Listed here are 10 films with (100) faces with their work function, density of states near the Fermi level and surface energy, all calculated at the r2SCAN level using VASP.

| crystal | crystal structure | film | work function (eV) | DOS within 0.2 eV of the Fermi level (states/eV per atom) | surface energy (J/m²) |
|---|---|---|---|---|---|
| NiCu5(100) | C2/m | 15.0 Å | 4.41 | 0.4 | 1.82 |
| ZrCoBC(100) | P4/nmm | 8.4 Å | 4.31 | 0.5 | 3.01 |
| Ti3CN2(100) | C2/m | 13.5 Å | 3.52 | 0.3 | 3.49 |
| Cu3Sn(100) | Pmmn | 8.5 Å | 4.67 | 0.3 | 0.98 |
| Hf2TaSi2(100) | P4/mbm | 10.2 Å | 3.99 | 0.7 | 2.80 |
| NiSi(100) | Pmmn | 17.7 Å | 4.88 | 0.3 | 1.60 |
| NbAl5Ni2(100) | I4/mmm | 3.9 Å | 4.47 | 0.5 | 1.95 |
| PtSi(100) | Pnma | 5.6 Å | 5.17 | 0.5 | 1.59 |
| Cu3SbTe4(100) | I-42m | 6.0 Å | 5.14 | 0.5 | 0.46 |
| ThPt2B2C(100) | I4/mmm | 3.8 Å | 4.37 | 0.4 | 1.90 |

On the whole, the work function is smaller where the surface energy is higher. One exception is ZrCoBC(100), whose surface energy of 3.01 J/m² is higher than the 2.80 J/m² of Hf2TaSi2(100), whilst its work function, 4.31 eV, is larger than 3.99 eV. Averaged over the 3 crystals that contain carbon, the work function is 4.07 eV. For the others it is 4.68 eV.